This table reports the minimum direct gaps of 9 crystals of space group I-42m, calculated with LDA using GPAW. The geometries used here come from an earlier relaxation with r2SCAN. As for the mean atomic mass, it is fixed by the formula and does not depend on the calculations.

\begin{tabular}{lrr}
\hline
crystal & mean atomic mass (u) & minimum direct gap (eV) \\
\hline
MgIn2Se4 & 81.4 & 0.883 \\
ZnCd3S4 & 66.4 & 0.985 \\
MgGa2Se4 & 68.5 & 1.052 \\
HfZnCu2S4 & 62.4 & 1.167 \\
BeCd3S4 & 59.3 & 1.432 \\
Mg2InAgS4 & 49.9 & 1.477 \\
MgAl2Se4 & 56.3 & 1.970 \\
KMg2InS4 & 41.3 & 2.079 \\
ZrTi2GeO8 & 32.3 & 2.680 \\
\hline
\end{tabular}

Moving to entries with a higher mean atomic mass, one usually finds that the minimum direct gap is smaller. One deviation concerns MgGa2Se4 and ZnCd3S4, where the mean atomic mass is higher for MgGa2Se4 (68.5 u, compared with 66.4 u for ZnCd3S4) but the minimum direct gap of MgGa2Se4 (1.052 eV) is larger than that of ZnCd3S4 (0.985 eV). Each step down the group in MgAl2Se4 1.970 eV, MgGa2Se4 1.052 eV, MgIn2Se4 0.883 eV is accompanied by a decrease in the minimum direct gap.

It should be kept in mind that such calculations do not tell whether every one of these crystals can be made. Several exist only on paper.